In the table, calculated values of the density of states near the Fermi level and work function are given for 9 films with (010) faces. The calculations were performed with Quantum ESPRESSO at the PW91 level. The crystal structures had been relaxed beforehand with PBEsol.

| crystal | crystal structure | film | DOS within 0.2 eV of the Fermi level (states/eV per atom) | work function (eV) |
|---|---|---|---|---|
| NiCu3Au2(010) | – | 11 Å, Au at the surface | 0.368 | 5.113 |
| NiCu5(010) | – | 11 Å, Cu at the surface | 0.409 | 4.675 |
| TiVSi4(010) | Amm2 | 5.2 Å | 0.734 | 4.544 |
| NiPdSi2(010) | – | 12 Å, Pd at the surface | 0.452 | 4.325 |
| ZrTiSi2(010) | P2_1/m | 5.5 Å | 0.541 | 3.891 |
| TiNbSi2(010) | – | 8 Å, Nb at the surface | 0.787 | 3.848 |
| Ti2SiGe(010) | C2/m | 3.6 Å | 1.362 | 3.818 |
| TiSi(010) | – | 8 Å, Ti at the surface | 0.847 | 3.595 |
| HfTiSi2(010) | – | 8 Å, Hf at the surface | 0.682 | 3.552 |

Crystals with a larger work function tend to have a lower density of states near the Fermi level. Not every pair fits. For TiVSi4(010) the work function is 4.544 eV and the density of states near the Fermi level is 0.734 states/eV per atom. For ZrTiSi2(010) they are 3.891 eV and 0.541 states/eV per atom. The density of states near the Fermi level of TiVSi4(010) is higher, although its work function is larger. The mean work function is 3.875 eV for the 6 crystals that contain titanium and 4.704 eV for those that do not. Of all entries, NiCu3Au2(010) has the largest work function and HfTiSi2(010) the smallest, with 5.113 eV and 3.552 eV respectively. A pair with closely matching work functions is formed by TiNbSi2(010) (3.848 eV) and Ti2SiGe(010) (3.818 eV). Their densities of states near the Fermi level are nevertheless clearly apart, at 0.787 states/eV per atom and 1.362 states/eV per atom.